This table gives the density of states near the Fermi level and elastic constant C12 of 16 crystals of three elements. The values are results of calculations with HSE06 in the unnamed code.

| crystal | structure | DOS within 0.2 eV of the Fermi level (states/eV per atom) | C12 (GPa) |
|---|---|---|---|
| CdWN2 | P6_3/mmc | 0.05 | 188.22 |
| CdPbSe2 | P4/mmm | 0.11 | 51.06 |
| Fe2PtSi | F-43m | 0.19 | 165.39 |
| V2FeW | Heusler | 0.21 | 134.63 |
| Ti2VC3 | P-3m1 | 0.25 | 143.79 |
| PtRhSi | half-Heusler | 0.26 | 128.92 |
| TaMo3N4 | P-3m1 | 0.27 | 235.86 |
| ZrCoGe2 | P4/nmm | 0.31 | 93.56 |
| ZrV3C4 | Pm-3m | 0.40 | 141.19 |
| La3InO | Pm-3m | 0.40 | 41.81 |
| Y3MgO | Pm-3m | 0.40 | 45.42 |
| TaMo2N3 | R32 | 0.42 | 189.28 |
| MgSc3O | Pm-3m | 0.43 | 55.05 |
| Ti3Co4Pt | R-3m | 0.45 | 175.85 |
| AlWN2 | P3m1 | 0.56 | 175.01 |
| Y3MgN | Pm-3m | 0.91 | 54.24 |

The elastic constant C12 reaches its maximum for TaMo3N4 and its minimum for La3InO. The two values are 235.86 GPa and 41.81 GPa. In this table, the elastic constant C12 and the density of states near the Fermi level show no clear relation. Compare CdWN2 and TaMo2N3. Their elastic constant C12 is nearly the same, 188.22 GPa and 189.28 GPa. Their density of states near the Fermi level, however, differs clearly: 0.05 states/eV per atom and 0.42 states/eV per atom.